**Crystals of three elements and their calculated elastic constant C11 and transverse speed of sound**

The table summarizes the elastic constant C11 and transverse speed of sound computed for 9 crystals of three elements, using the Stillinger-Weber method as implemented in LAMMPS 22 Jul 2025.

| crystal | structure | C11 (GPa) | transverse speed of sound (km/s) |
|---|---|---|---|
| Hg6Se5S | P3m1 | 81.9 | 1.55 |
| Zn3Hg2Te5 | I-4m2 | 76.9 | 1.61 |
| Cd2HgTe3 | I-4m2 | 68.7 | 1.65 |
| Zn5Cd2Te7 | R3m | 84.1 | 1.89 |
| ZnHg2S3 | P3m1 | 123.1 | 2.02 |
| Zn6Se5S | P3m1 | 106.2 | 2.40 |
| Cd6Se5S | P3m1 | 100.3 | 2.42 |
| Zn4CdS5 | R3m | 121.8 | 2.61 |
| Zn2CdS3 | P3m1 | 136.7 | 2.80 |

The highest transverse speed of sound is found for Zn2CdS3 (2.80 km/s), the lowest for Hg6Se5S (1.55 km/s). A higher elastic constant C11 is generally accompanied by a higher transverse speed of sound, although the trend is not strict. One counterexample is found in Hg6Se5S, whose elastic constant C11 is higher than that of Cd2HgTe3 (81.9 GPa against 68.7 GPa) while its transverse speed of sound is lower (1.55 km/s against 1.65 km/s).